Point defects in crystals that contain lead: defect formation energy, maximum gap near the Fermi level, maximum shift of a host atom and outward shift of the neighbours

The table below lists the defect formation energy, maximum gap near the Fermi level, maximum shift of a host atom and outward shift of the neighbours of 9 point defects in crystals that contain lead, as calculated with rVV10 in the unnamed code.

```
crystal,crystal structure,defect,defect formation energy (eV),max. gap near the Fermi level (eV),max. shift of a host atom (Å),mean outward shift of neighbours (Å)
CdPbPF,P4/nmm,"Cd-on-Pb antisite, cell of 32 atoms",0.823,0.26,0.141,-0.07
SnPbO2,I-4m2,"Pb vacancy, cell of 31 atoms",2.718,0.78,0.217,0.17
PbSb4Te7,P-3m1,"Sb vacancy (site 2 of 2), cell of 35 atoms",1.827,0.25,0.220,-0.01
PbBi2Te4,R-3m,"Pb vacancy, cell of 27 atoms",1.985,0.70,0.291,-0.06
Ge2SnPbSe4,Pm,"Ge vacancy (site 1 of 2), cell of 31 atoms",1.532,0.47,0.391,0.01
CdPbSeS,R3m,"Pb vacancy, cell of 27 atoms",2.268,1.15,0.427,-0.41
PbSnS2,Amm2,"S vacancy (5-fold site), cell of 23 atoms",2.231,0.40,0.442,-0.11
PbBr2,P3m1,"Br-on-Pb antisite (site 2 of 3), cell of 36 atoms",-0.245,1.12,0.703,0.04
PbO,Pbcm,"Pb vacancy, cell of 31 atoms",3.491,0.99,1.637,0.48
```

At the upper end of the outward shift of the neighbours values stands the Pb vacancy in PbO, with 0.48 Å. At the lower end stands the Pb vacancy in CdPbSeS, with −0.41 Å. Comparing the outward shift of the neighbours with the maximum shift of a host atom across the table reveals no evident trend.

All defects considered here are neutral. Their energies are given for exchange of atoms with the pure elements.